Computed density of states near the Fermi level, net spin moment per atom and degree of spin polarisation near the Fermi level of crystals of three elements

The table lists the density of states near the Fermi level, net spin moment per atom and degree of spin polarisation near the Fermi level of 9 crystals of three elements, calculated with SCAN in GPAW 26.7.0. The geometries were taken from an earlier relaxation with PBE. The column for mean atomic mass followed from the composition alone and did not depend on the calculations.

<table>
<tr><th>crystal</th><th>mean atomic mass (u)</th><th>DOS within 0.2 eV of the Fermi level (states/eV per atom)</th><th>net moment per atom (μB)</th><th>degree of spin polarisation (%)</th></tr>
<tr><td>Fe2PI (P-6m2)</td><td>67</td><td>1.18</td><td>1.3</td><td>46</td></tr>
<tr><td>Mn3FeSi4 (R3)</td><td>42</td><td>0.34</td><td>0.9</td><td>62</td></tr>
<tr><td>MnAl4Cu (I422)</td><td>38</td><td>0.28</td><td>0.2</td><td>46</td></tr>
<tr><td>MnPtSb (half-Heusler)</td><td>124</td><td>0.33</td><td>1.4</td><td>36</td></tr>
<tr><td>V6GaPb (Pm-3)</td><td>73</td><td>1.36</td><td>0.3</td><td>44</td></tr>
<tr><td>KTiS2 (R-3m)</td><td>38</td><td>0.32</td><td>0.2</td><td>99</td></tr>
<tr><td>TiGa2Ag (Heusler)</td><td>74</td><td>0.56</td><td>0.3</td><td>35</td></tr>
<tr><td>AlCoCu (half-Heusler)</td><td>50</td><td>1.06</td><td>0.5</td><td>64</td></tr>
<tr><td>CsMn2P2 (I4/mmm)</td><td>61</td><td>0.50</td><td>0.9</td><td>40</td></tr>
</table>

Of the crystals listed, KTiS2 had the highest degree of spin polarisation near the Fermi level (99 %) and TiGa2Ag the lowest (35 %). Crystals with a higher mean atomic mass mostly showed a lower degree of spin polarisation near the Fermi level. The tendency did not hold for AlCoCu compared with MnAl4Cu: with a higher mean atomic mass (50 u against 38 u), AlCoCu had a higher degree of spin polarisation near the Fermi level, 64 % against 46 %.